# Table of formation energies for crystals that contain tantalum

The table lists the formation energies of 8 crystals that contain tantalum, calculated with r2SCAN+rVV10 in VASP. Of the listed quantities, the mean atomic mass is the one that does not depend on the calculations, since the formula determines it.

| crystal | mean atomic mass (u) | formation energy (eV/atom) |
|---|---|---|
| Ti2TaS6 (C2/m) | 52.12 | -1.4846 |
| TaNbN2 (Amm2) | 75.47 | -1.3242 |
| TiTaMo2Se8 (Pmm2) | 87.71 | -0.8566 |
| TaMo3Se8 (Imm2) | 91.71 | -0.7863 |
| TaAlRu2 (P4/mmm) | 102.52 | -0.7398 |
| TaPt2Se4S2 (P3m1) | 105.68 | -0.6343 |
| Ta2VP3 (P-6) | 84.29 | -0.3727 |
| TaWMo (P3m1) | 153.58 | -0.0985 |

Of the crystals in the table, TaWMo has the highest formation energy (-0.0985 eV/atom) and Ti2TaS6 has the lowest formation energy (-1.4846 eV/atom). The formation energy mostly follows the mean atomic mass: crystals with a higher mean atomic mass generally show a higher formation energy. An exception can be seen in TaMo3Se8 and Ta2VP3. With a mean atomic mass of 91.71 u against 84.29 u, TaMo3Se8 has the higher mean atomic mass, and still its formation energy is lower: -0.7863 eV/atom against -0.3727 eV/atom for Ta2VP3.